Using GPAW 26.7.0, the substitution energy, change in volume per atom, distance to the site's neighbours and density of states near the Fermi level of 9 zirconium-doped crystals were calculated with PBEsol. The results are set out in the table below.

| crystal | crystal structure | defect | substitution energy (eV) | change in volume (%) | mean distance to neighbours (Å) | DOS within 0.4 eV of the Fermi level (states/eV per atom) |
|---|---|---|---|---|---|---|
| HfMo2 | cubic Laves | Zr-doped, cell of 24 atoms | 0.1 | 0.168 | 3.146 | 0.58 |
| TiAlCu2 | Heusler | Zr-doped, cell of 32 atoms | -0.1 | 1.420 | 2.672 | 0.45 |
| CaCu5 | P6/mmm | Zr-doped, cell of 36 atoms | 0.5 | -1.415 | 3.047 | 0.44 |
| LuIn3 | Cu3Au type | Zr-doped, cell of 32 atoms | 0.4 | -0.703 | 3.161 | 0.37 |
| Ta3Mo2C5 | C2/m | Zr-doped, cell of 30 atoms | -0.8 | 0.936 | 2.257 | 0.36 |
| HfAl2 | P6_3/mmc | Zr-doped, cell of 36 atoms | -0.3 | 0.168 | 3.111 | 0.35 |
| LiGa3 | Cu3Au type | Zr-doped, cell of 32 atoms | -1.1 | -0.062 | 2.895 | 0.35 |
| Nb2PC | P6_3/mmc | Zr-doped, cell of 32 atoms | -0.7 | 0.797 | 2.264 | 0.32 |
| TiTaAl6 | Cmmm | Zr-doped, cell of 32 atoms | -0.2 | 1.215 | 2.858 | 0.30 |

There is a tendency for change in volume per atom and distance to the site's neighbours to run in opposite directions: a larger change in volume per atom generally comes with a smaller distance to the site's neighbours. Compare Zr-doped HfMo2 with Zr-doped CaCu5. The change in volume per atom of Zr-doped HfMo2 is 0.168 %, that of Zr-doped CaCu5 -1.415 %, and yet the distance to the site's neighbours of Zr-doped HfMo2 (3.146 Å) is larger than that of Zr-doped CaCu5 (3.047 Å). Zr-doped TiAlCu2 and Zr-doped Ta3Mo2C5 also run against the tendency. Although the change in volume per atom of Zr-doped TiAlCu2 is larger (1.420 %, compared with 0.936 % for Zr-doped Ta3Mo2C5), its distance to the site's neighbours is larger, at 2.672 Å as opposed to 2.257 Å. Defect energies here refer to neutral defects, where atoms are exchanged with the pure elements.